Crystals of space group Pm-3m: calculated mean nearest-neighbour distance, minimum optical phonon frequency, maximum zone-centre phonon frequency without LO shift and formation energy

This table collects calculated mean nearest-neighbour distance, minimum optical phonon frequency, maximum zone-centre phonon frequency without LO shift and formation energy for 11 crystals of space group Pm-3m, obtained with r2SCAN in VASP.

```
crystal	mean nearest-neighbour distance (Å)	min. optical phonon at Γ (cm⁻¹)	max. phonon at Γ, no LO shift (cm⁻¹)	formation energy (eV/atom)
LaAl6	2.6755	-75.22	593.41	0.4851
LaGa6	2.5508	-64.11	401.05	0.1876
Ba3SnO	2.9588	44.13	169.71	-1.6428
NiPd3Si8	2.3963	73.83	375.34	-0.1857
SrCd3O4	2.4186	97.53	449.70	-1.6613
AlNi3C	2.0250	110.26	658.95	-0.2068
Sc3InO	2.4057	152.69	455.25	-1.6365
ZrV3C4	2.1569	165.24	794.83	-0.5207
SrB6	1.9017	170.03	1208.12	-0.5259
TaV3C4	2.1266	189.63	745.83	-0.5789
Sc3AlO	2.3718	230.00	497.47	-1.5873
```

The largest mean nearest-neighbour distance in the table belongs to Ba3SnO (2.9588 Å), the smallest to SrB6 (1.9017 Å). As a tendency, mean nearest-neighbour distance and maximum zone-centre phonon frequency without LO shift move in opposite directions across these crystals. LaAl6 has a larger mean nearest-neighbour distance than NiPd3Si8 (2.6755 Å against 2.3963 Å), yet its maximum zone-centre phonon frequency without LO shift is higher: 593.41 cm⁻¹ against 375.34 cm⁻¹. ZrV3C4 and AlNi3C also break the tendency: ZrV3C4 has the larger mean nearest-neighbour distance, 2.1569 Å compared with 2.0250 Å, while its maximum zone-centre phonon frequency without LO shift of 794.83 cm⁻¹ is higher than the 658.95 cm⁻¹ of AlNi3C. Negative values in the phonon table denote imaginary frequencies. An imaginary frequency means the structure is not stable in this form.